**Results for point defects in crystals that contain platinum: density of states near the Fermi level and maximum atomic spin moment**

In the table below are the density of states near the Fermi level and maximum atomic spin moment of 8 point defects in crystals that contain platinum. These values were not taken from elsewhere but calculated by us with AM05 in VASP. The geometries entering these calculations come from an earlier relaxation with PBEsol.

| crystal | crystal structure | defect | DOS within 0.4 eV of the Fermi level (states/eV per atom) | max. spin moment of an atom (μB) |
|---|---|---|---|---|
| Fe4Ni7Pt5 | P-4m2 | 20% Ag | 0.97 | 3.01 |
| CuPt7 | Fm-3m | Co-doped, cell of 32 atoms | 1.21 | 2.17 |
| Ni7Pt | C2/m | 14.3% Pd | 1.51 | 0.74 |
| VPt3 | Cu3Au type | 12.5% Ti | 1.00 | 1.39 |
| FeNi6Pt | Fm-3m | Co-doped, cell of 32 atoms | 1.25 | 2.96 |
| Ni3Pt | Cmmm | 16.7% Cu | 1.45 | 0.71 |
| AlPt | P2_13 | 3.12% Mn | 0.22 | 3.24 |
| Cu3Pt | Cu3Au type | 25% Fe | 0.54 | 2.83 |

On the whole, crystals with a higher density of states near the Fermi level tend to have a smaller maximum atomic spin moment, although the trend is not without exceptions. The comparison between Co-doped FeNi6Pt and VPt3 with 12.5% Ti runs the other way. Although the density of states near the Fermi level of Co-doped FeNi6Pt is higher, at 1.25 states/eV per atom against 1.00 states/eV per atom, its maximum atomic spin moment is larger, at 2.96 μB against 1.39 μB. Of all the entries, AlPt with 3.12% Mn shows the largest maximum atomic spin moment, namely 3.24 μB, and Ni3Pt with 16.7% Cu the smallest, namely 0.71 μB.